Calculations with PET-OMAD-S in UPET 0.3.1 gave the change in volume per atom and distance to the site's neighbours shown here. The set covers 13 point defects in crystals that contain tantalum.

```
crystal     crystal structure                                                            defect  change in volume (%)  mean distance to neighbours (Å)
TaNbC                    P3m1                                                             25% V                -2.694                            2.075
TaW2Mo2C5                P3m1                                         V-doped, cell of 40 atoms                -0.588                            2.165
TaNbN2                   Pmm2                                                           6.25% O                 0.161                            2.245
TaMoCN                  P-6m2                                         O-doped, cell of 32 atoms                 0.634                            2.260
TaNbB2                   Amm2                                                          7.14% Cl                 2.327                            2.341
ScTaC2                   R-3m                                        Pb-doped, cell of 28 atoms                 2.633                            2.372
Ta2W2CN3                 P3m1                                        Se-doped, cell of 32 atoms                 4.117                            2.399
TaNb3As2P2                 Cm                                                             25% S                -0.410                            2.525
Ta2O5                    Cmmm                                                             2% Se                -0.071                            2.548
Ta2AsP                   Imm2                                                            25% Nb                 0.264                            2.565
TaWSi2Ge2                Amm2                                        Al-doped, cell of 36 atoms                 0.048                            2.694
Ta2Si                  I4/mcm                                                            25% Sn                 5.359                            2.739
TiTaAl6                P4/mmm  W-doped, +1% biaxial strain in the (001) plane, cell of 32 atoms                -0.564                            2.819
```

The change in volume per atom is largest for Ta2Si with 25% Sn and smallest for TaNbC with 25% V. The two values are 5.359 % and -2.694 %. The change in volume per atom gives no useful guide to the distance to the site's neighbours for these crystals.